**Calculated maximum shift of a host atom and maximum gap near the Fermi level of hydrogen interstitials**

This section collects maximum shift of a host atom and maximum gap near the Fermi level for 16 hydrogen interstitials. The values are results of r2SCAN calculations carried out with VASP 6.6.1.

```
crystal      crystal structure                            defect  max. shift of a host atom (Å)  max. gap near the Fermi level (eV)
WO3                  ReO3 type  H interstitial, cell of 33 atoms                            0.0                               0.519
Au2O3                     Fdd2  H interstitial, cell of 31 atoms                            0.1                               1.009
NbFeO4                    P2/c  H interstitial, cell of 25 atoms                            0.2                               1.082
GeO2                  P4_2/mnm  H interstitial, cell of 25 atoms                            0.2                               2.497
NaReO4                  I4_1/a  H interstitial, cell of 25 atoms                            0.3                               2.687
MgO                zinc blende  H interstitial, cell of 33 atoms                            0.3                               4.138
KNbO3                     Amm2  H interstitial, cell of 31 atoms                            0.3                               2.142
BaTiSi3O9                P-6c2  H interstitial, cell of 29 atoms                            0.3                               3.671
NaHS                    P2_1/m  H interstitial, cell of 37 atoms                            0.4                               2.152
Al4Ga4As3P5                 Cm  H interstitial, cell of 33 atoms                            0.4                               1.167
ZnSiO3                     R32  H interstitial, cell of 41 atoms                            0.4                               3.833
Ta2O5                     Pbam  H interstitial, cell of 29 atoms                            0.4                               3.472
Si                    P6_3/mmc  H interstitial, cell of 37 atoms                            0.4                               0.200
Al2GaIn3N6                P3m1  H interstitial, cell of 37 atoms                            0.5                               0.378
In5As4P                    R3m  H interstitial, cell of 31 atoms                            0.5                               0.201
BeSiN2                   I-42d  H interstitial, cell of 33 atoms                            0.6                               3.186
```

For these crystals, knowing the maximum shift of a host atom says little about the maximum gap near the Fermi level.